Results for crystals that contain arsenic: band gap, shear modulus and volume per atom

We calculated the band gap, shear modulus and volume per atom of 18 crystals that contain arsenic. The calculations used r2SCAN and were run in VASP. The calculations do not give the mean atomic mass. It is derived from the formula of each crystal.

```
crystal	structure	mean atomic mass (u)	band gap (eV)	shear modulus (GPa)	volume per atom (Å³)
Mg4AsBr5	P-62m	57.2	2.402	10	28.809
K4NiPdAs4	C2/m	62.1	0.577	13	27.320
Rb2KAsF6	Fm-3m	39.9	4.987	14	18.682
Sr3As2	R-3c	82.5	1.270	15	37.334
In6SbAs5	P3m1	98.8	0.000	26	29.613
Cd2Si2Sb3As	C2	90.1	0.543	28	28.693
Al2GaCd3As3Se3	Cm	76.9	1.312	28	25.445
Ga2CdSnAs4	I-42m	83.8	0.196	34	25.474
Cd2Ge2AsP3	C2	67.2	0.931	37	23.135
CdSiAsP	I2_12_12_1	61.6	1.501	38	22.539
NbPbAsO6	P312	52.3	1.556	45	13.689
Al4As3P	P-43m	45.5	1.691	47	22.233
AlGa4As5	I-4	68.0	1.282	47	22.781
Al4GaAs3P2	I-4m2	46.4	1.816	49	21.843
AlAs	Pa-3	51.0	0.787	50	21.143
Ga2AsP	Pmn2_1	61.3	1.565	53	21.433
TiAs	NiAs type	61.4	0.000	74	17.654
MgAs2O6	P-42_1m	30.0	0.800	93	9.738
```

MgAs2O6 has the highest shear modulus in the table, 93 GPa. Mg4AsBr5 has the lowest, 10 GPa. Crystals with a larger volume per atom mostly have a lower shear modulus. An exception to the trend: Cd2Ge2AsP3 has a larger volume per atom than Rb2KAsF6 (23.135 Å³ against 18.682 Å³), but a higher shear modulus (37 GPa against 14 GPa).